The table below gives the maximum atomic spin moment and shear modulus of 6 crystals of space group C2/m, as calculated with PBEsol in the unnamed code.

```
crystal    max. spin moment of an atom (μB)  shear modulus (GPa)
Co2Ni4Pt3                               1.9                  108
TaCo5                                   1.3                  105
MgVO2                                   2.0                  110
Fe2Ni4Pt3                               2.9                   96
GdGaO3                                  6.8                   54
EuGaO3                                  6.0                   49
```

- The highest shear modulus in the table is found for MgVO2 (110 GPa), and the lowest for EuGaO3 (49 GPa).
- Where the shear modulus is higher, the maximum atomic spin moment is mostly smaller.
- This does not hold for MgVO2 and TaCo5. The shear modulus of MgVO2 is higher (110 GPa against 105 GPa), but its maximum atomic spin moment is larger, at 2.0 μB against 1.3 μB.
- For the 3 crystals that contain oxygen, the mean shear modulus is 71 GPa. For the remaining ones, it is 103 GPa.